### Results for films that contain hafnium: mean nearest-neighbour distance, work function and surface energy

This table collects 6 films that contain hafnium. Their mean nearest-neighbour distance, work function and surface energy were calculated with VASP at the PBE level.

\begin{tabular}{lrrrrr}
\hline
crystal & crystal structure & film & mean nearest-neighbour distance (Å) & work function (eV) & surface energy (J/m²) \\
\hline
Hf2Ag(100) & I4/mmm & 8.0 Å & 2.97 & 3.468 & 1.9 \\
HfPtGe2(100) & Pmn2\_1 & 3.9 Å & 2.58 & 4.504 & 1.1 \\
HfNi2Si2(100) & I4/mmm & 5.6 Å & 2.35 & 4.610 & 2.2 \\
Hf3CN2(001) & I4/mmm & 6.9 Å & 2.23 & 2.281 & 1.3 \\
HfTi3N4(010) & C2/m & 7.7 Å & 2.04 & 3.164 & 2.7 \\
Hf5NbC6(010) & C2/m & 14.7 Å & 2.24 & 3.368 & 3.5 \\
\hline
\end{tabular}

Of all entries, Hf3CN2(001) has the smallest work function and HfNi2Si2(100) the largest, at 2.281 eV and 4.610 eV respectively. Looking at work function and mean nearest-neighbour distance side by side, most crystals with a larger work function also show a larger mean nearest-neighbour distance. An example that goes the other way: the work function of HfNi2Si2(100) (4.610 eV) is larger than that of Hf2Ag(100) (3.468 eV), and still HfNi2Si2(100) has a smaller mean nearest-neighbour distance, 2.35 Å compared with 2.97 Å.